## Films with (110) faces: mean nearest-neighbour distance and surface energy

The table holds calculated mean nearest-neighbour distance and surface energy for 12 films with (110) faces. All runs used MACE-MPA-0 in MACE 0.3.16.

```
crystal	crystal structure	film	mean nearest-neighbour distance (Å)	surface energy (J/m²)
TiCoCu2(110)	Pmmm	4.3 Å	2.420	1.33
NiCu(110)	CsCl type	6.0 Å	2.422	1.65
Co3Pd(110)	Pmmm	4.1 Å	2.435	1.75
Cu(110)	fcc	3.8 Å	2.453	1.53
GaCo(110)	CsCl type	10.2 Å	2.460	1.49
In2Ni3Bi2(110)	C2/m	11.9 Å	2.623	0.76
NaCl(110)	rock salt	4.0 Å	2.638	0.31
TiZn(110)	CsCl type	4.4 Å	2.671	1.46
TiAl(110)	Pmmm	7.1 Å	2.771	1.30
SnAs(110)	rock salt	10.1 Å	2.803	0.45
Au(110)	fcc	13.2 Å	2.876	0.91
BaTe(110)	rock salt	4.9 Å	3.345	0.40
```

On the whole, a larger mean nearest-neighbour distance mostly comes with a lower surface energy here. Au(110) and NaCl(110) do not fit the tendency. With 2.876 Å against 2.638 Å, Au(110) has the larger mean nearest-neighbour distance, while its surface energy of 0.91 J/m² is higher than the 0.31 J/m² of NaCl(110). Likewise, Cu(110) and TiCoCu2(110) do not follow the pattern. The larger mean nearest-neighbour distance belongs to Cu(110) (2.453 Å vs. 2.420 Å for TiCoCu2(110)), while the surface energy of Cu(110), 1.53 J/m², is higher than that of TiCoCu2(110), 1.33 J/m². I find the largest mean nearest-neighbour distance for BaTe(110) (3.345 Å) and the smallest for TiCoCu2(110) (2.420 Å).